# Table of mean nearest-neighbour distance and density for crystals of space group P6_3/mmc that contain selenium

UPET 0.3.1 was used with PET-OMat-S for all entries. The table holds mean nearest-neighbour distance and density. It covers 7 crystals of space group P6_3/mmc that contain selenium.

| crystal | mean nearest-neighbour distance (Å) | density (g/cm³) |
|---|---|---|
| CuSe | 2.38 | 5.801 |
| LiSe | 2.61 | 3.661 |
| ScInSe3 | 2.69 | 4.811 |
| VPbSe3 | 2.69 | 6.912 |
| GaSe | 2.71 | 4.741 |
| BaVSe3 | 2.72 | 5.505 |
| BaZrSe3 | 2.89 | 5.326 |

Sort the crystals by mean nearest-neighbour distance. The density then shows no clear order.